Here we look at 7 aluminium-doped crystals. For each one, the distance to the site's neighbours, change in volume per atom, substitution energy and density of states near the Fermi level were computed with PBEsol, using the unnamed code, and the results are collected in the table.

| crystal | crystal structure | defect | mean distance to neighbours (Å) | change in volume (%) | substitution energy (eV) | DOS within 0.4 eV of the Fermi level (states/eV per atom) |
|---|---|---|---|---|---|---|
| WSi2 | I4/mmm | Al-doped, cell of 27 atoms | 2.65 | 0.901 | 3.23 | 0.19 |
| RuB2 | Pmmn | Al-doped, cell of 24 atoms | 2.12 | 4.678 | 2.04 | 0.27 |
| Ta5Si3 | I4/mcm | Al-doped, cell of 32 atoms | 2.78 | 0.632 | 0.83 | 0.34 |
| ThLaPt4Si4 | Cmmm | Al-doped, cell of 30 atoms | 2.53 | 0.481 | 0.17 | 0.51 |
| V2GaC | P6_3/mmc | Al-doped, cell of 32 atoms | 2.79 | 0.115 | 0.10 | 0.56 |
| Fe | bcc | Al-doped, cell of 32 atoms | 2.46 | 0.559 | -0.77 | 0.92 |
| PbO2 | Pnma | Al-doped, cell of 24 atoms | 2.10 | -2.394 | -2.71 | 0.62 |

There is a tendency here, though not a strict law. A higher density of states near the Fermi level generally goes with a lower substitution energy. Not every pair follows this rule. Al-doped Fe has a higher density of states near the Fermi level than Al-doped PbO2 (0.92 states/eV per atom against 0.62 states/eV per atom), yet its substitution energy is higher: -0.77 eV against -2.71 eV.

Scanning the substitution energy column, you will find the largest value for Al-doped WSi2, at 3.23 eV, and the smallest for Al-doped PbO2, at -2.71 eV. Averaged over the 3 crystals that contain silicon, the substitution energy is 1.41 eV, compared with -0.33 eV for the remaining crystals.